Below are 7 crystals that contain oxygen with their band gap, reflectance at 589 nm and refractive index at 193 nm. All values were calculated with SCAN using VASP.

| crystal | band gap (eV) | reflectance at 589 nm (%) | refractive index at 193 nm |
|---|---|---|---|
| AgNbO3 (P4mm) | 1.747 | 23 | 1.63 |
| Ca2GeO4 (I4/mmm) | 3.787 | 10 | 2.52 |
| Ba2SnO4 (I4/mmm) | 3.372 | 12 | 2.51 |
| LaTaSn2O6 (Fm-3m) | 1.514 | 25 | 1.52 |
| MgSiO3 (Cmcm) | 6.028 | 8 | 1.97 |
| NaNbO3 (P4mm) | 2.087 | 17 | 1.17 |
| BeO (P4_2/mnm) | 8.108 | 6 | 1.80 |

The largest band gap in the table belongs to BeO, at 8.108 eV, and the smallest band gap belongs to LaTaSn2O6, at 1.514 eV. Sorting the crystals by reflectance at 589 nm gives exactly the reverse of the order by band gap, without exception.